**Crystals that contain rhodium: volume per atom and Fermi velocity**

Here 12 crystals that contain rhodium are set side by side by their volume per atom and Fermi velocity. Every value was computed with revTPSS using VASP.

```
crystal	structure	volume per atom (Å³)	mean Fermi velocity (×10⁵ m/s)
ZrRh	CsCl type	17.361	5.617
InRh	CsCl type	16.282	4.095
Li2InRh	F-43m	15.102	7.575
MgRh	CsCl type	14.746	6.641
PtRhSi	half-Heusler	14.679	9.158
TiRh	CsCl type	14.550	3.494
Al3Rh	Cu3Au type	14.231	6.127
RhRu	P4/nmm	13.591	5.529
RhRu	R-3m	13.579	6.178
LiGa2Rh	Heusler	13.357	8.595
AlCu2Rh	P4/mmm	12.393	6.487
NiRh	R-3m	12.216	3.462
```

No consistent relation between the Fermi velocity and the volume per atom emerges from these values. The largest volume per atom in the table belongs to ZrRh, at 17.361 Å³, while NiRh sits at the other end with 12.216 Å³. With a Fermi velocity of 5.617 ×10⁵ m/s for ZrRh and 5.529 ×10⁵ m/s for RhRu (P4/nmm), the two crystals are nearly matched, but their volume per atom is not, at 17.361 Å³ and 13.591 Å³.